### Gap between filled and empty levels and maximum atomic spin moment of point defects in crystals that contain selenium

For 11 point defects in crystals that contain selenium, the table gives gap between filled and empty levels and maximum atomic spin moment. The values come from r2SCAN calculations run in GPAW.

\begin{tabular}{lrrrr}
\hline
crystal & crystal structure & defect & gap between filled and empty levels (eV) & max. spin moment of an atom (μB) \\
\hline
Fe2Se3O9 & P6\_3/m & O interstitial, cell of 29 atoms & 1.21 & 4.083 \\
GaCuSe2 & I-42d & V-doped, cell of 32 atoms & 0.85 & 1.902 \\
Mg3TeSeS & Imm2 & As-doped, cell of 30 atoms & 0.70 & 0.273 \\
MoSeS & – & 8.33\% Bi, sheet & 0.33 & 0.354 \\
RbLiSe & P4/nmm & Pt-doped, cell of 24 atoms & 0.28 & 0.547 \\
Cs2SnSe3 & C2/m & 25\% Sr & 0.26 & 0.173 \\
KFeSe2 & C2/c & Ti-doped, cell of 32 atoms & 0.22 & 3.334 \\
InAgSe2 & I-42d & Se-on-Ag antisite, cell of 32 atoms & 0.00 & 0.264 \\
ReSeS & F-43m & Br-doped, cell of 24 atoms & 0.00 & 0.283 \\
Na3CaYSe4 & P-43m & Ca-on-Y antisite, cell of 36 atoms & 0.00 & 0.059 \\
ZrSe2 & Pca2\_1 & Cl-doped, cell of 24 atoms & 0.00 & 0.142 \\
\hline
\end{tabular}

The largest maximum atomic spin moment in the table belongs to the O interstitial in Fe2Se3O9, at 4.083 μB, and the smallest to the Ca-on-Y antisite in Na3CaYSe4, at 0.059 μB. As a rule, the entries with a larger maximum atomic spin moment are also those with a larger gap between filled and empty levels. Ti-doped KFeSe2 and As-doped Mg3TeSeS go against this: Ti-doped KFeSe2 has the larger maximum atomic spin moment of the two (3.334 μB against 0.273 μB), yet its gap between filled and empty levels is smaller, 0.22 eV against 0.70 eV. The tendency also fails for Br-doped ReSeS and Cs2SnSe3 with 25% Sr. Although Br-doped ReSeS has the larger maximum atomic spin moment of the two (0.283 μB versus 0.173 μB), its gap between filled and empty levels is smaller: 0.00 eV against 0.26 eV.